Properties of crystals of 5 elements: effective electron mass, band gap and refractive index

The table below gives the effective electron mass, band gap and refractive index of 13 crystals of 5 elements, all calculated with PBEsol in Quantum ESPRESSO 7.5.

| crystal | structure | electron mass (mₑ) | band gap (eV) | long-wavelength refractive index |
|---|---|---|---|---|
| CsRbNaYCl6 | F-43m | 1.404 | 5.1 | 1.67 |
| KBe2BO3F2 | R32 | 0.584 | 6.2 | 1.49 |
| CsNaYTlCl6 | F-43m | 0.591 | 4.2 | 1.78 |
| Al2InSi3C3N3 | P31m | 0.353 | 2.9 | 2.51 |
| CsKNaAlH6 | F-43m | 0.385 | 2.1 | 1.92 |
| CsKNaYCl6 | F-43m | 0.898 | 5.0 | 1.66 |
| AlIn2Si3C3N3 | P31m | 0.283 | 2.3 | 2.60 |
| KPH2SO3 | Cm | 0.450 | 4.6 | 1.68 |
| CsRbNa2Be2F8 | P3 | 0.582 | 6.3 | 1.37 |
| CsRbLiInCl6 | F-43m | 0.482 | 2.9 | 1.78 |
| Zn3SiGe2C3S3 | P31m | 0.346 | 1.4 | 2.86 |
| BaSrHfTiO6 | F-43m | 0.619 | 2.5 | 2.31 |
| Mg3ZnCd2Se3S3 | P31m | 0.146 | 1.5 | 2.37 |

Of the crystals listed, Zn3SiGe2C3S3 has the highest refractive index, at 2.86, and CsRbNa2Be2F8 the lowest, at 1.37. There is a general tendency for the band gap to be smaller in crystals with a higher refractive index. Compared with CsKNaAlH6, Al2InSi3C3N3 has the higher refractive index (2.51 against 1.92) and yet the larger band gap (2.9 eV against 2.1 eV). The 3 crystals that contain silicon have a mean refractive index of 2.66, against 1.80 for the others.